### Results for aluminium-doped crystals: density of states near the Fermi level and distance to the site's neighbours

I used VASP with rev-vdW-DF2 to calculate the density of states near the Fermi level and distance to the site's neighbours for 11 aluminium-doped crystals. The table gives the values I obtained.

| crystal | crystal structure | defect | DOS within 0.4 eV of the Fermi level (states/eV per atom) | mean distance to neighbours (Å) |
|---|---|---|---|---|
| TaWTe2Se2 | P-6m2 | Al-doped, cell of 24 atoms | 0.6 | 2.741 |
| NbMoTe4 | P-6m2 | Al-doped, cell of 24 atoms | 0.7 | 2.803 |
| TiMoSe4 | P-6m2 | Al-doped, cell of 24 atoms | 0.6 | 2.583 |
| CuSn3O4 | P4mm | Al-doped, cell of 32 atoms | 0.1 | 1.835 |
| VMoS4 | P-6m2 | Al-doped, cell of 24 atoms | 0.4 | 2.408 |
| TaWS4 | P-6m2 | Al-doped, cell of 24 atoms | 0.5 | 2.441 |
| NbWTe4 | P-6m2 | Al-doped, cell of 24 atoms | 0.5 | 2.851 |
| FeI2 | CdI2 type | Al-doped, cell of 24 atoms | 0.9 | 2.783 |
| NbSnS4 | P3m1 | Al-doped, cell of 24 atoms | 0.2 | 2.453 |
| HfTaSnSe6 | P3m1 | Al-doped, cell of 36 atoms | 0.3 | 2.574 |
| PtSe2 | CdI2 type | Al-doped, cell of 27 atoms | 0.3 | 2.537 |

In general I found that a higher density of states near the Fermi level goes together with a larger distance to the site's neighbours, but not in every case. For Al-doped TaWS4 and Al-doped HfTaSnSe6, the relation is reversed. The density of states near the Fermi level of Al-doped TaWS4 is higher (0.5 states/eV per atom against 0.3 states/eV per atom), but its distance to the site's neighbours is smaller (2.441 Å against 2.574 Å). The comparison of Al-doped TaWTe2Se2 with Al-doped NbWTe4 breaks the tendency too: Al-doped TaWTe2Se2 has a higher density of states near the Fermi level, 0.6 states/eV per atom rather than 0.5 states/eV per atom, but a distance to the site's neighbours that is smaller, 2.741 Å rather than 2.851 Å. I found the largest distance to the site's neighbours for Al-doped NbWTe4, at 2.851 Å, while the smallest belongs to Al-doped CuSn3O4, at 1.835 Å.